Screening results: effective hole mass, band gap and effective electron mass for crystals that contain tellurium

Here are 6 crystals that contain tellurium with their effective hole mass, band gap and effective electron mass. Every value was computed with optB88-vdW, and the runs were done in VASP. The geometries used here come from an earlier relaxation with PBE+D3(BJ).

| crystal | structure | hole mass (mₑ) | band gap (eV) | electron mass (mₑ) |
|---|---|---|---|---|
| WMoTe2Se2 | Pm | 1.196 | 0.78 | 0.568 |
| W3MoTe2Se6 | Pmm2 | 1.000 | 0.75 | 0.666 |
| MoTeSe | R3m | 1.076 | 0.56 | 0.506 |
| MoTeSe | P6_3mc | 1.091 | 0.55 | 0.504 |
| Ga8TeSe7 | P3m1 | 0.277 | 0.45 | 0.087 |
| Ga2TeSe | P6_3mc | 0.151 | 0.30 | 0.079 |

- At the top of the range, the band gap of WMoTe2Se2 is largest, at 0.78 eV. At the bottom sits Ga2TeSe, with 0.30 eV.
- Sorting the table by effective electron mass shows that the band gap mostly increases along with it, in the sense that a larger effective electron mass tends to go with a larger band gap.
- Compare W3MoTe2Se6 with WMoTe2Se2: the effective electron mass is larger for W3MoTe2Se6 (0.666 mₑ against 0.568 mₑ), while the band gap is smaller (0.75 eV against 0.78 eV).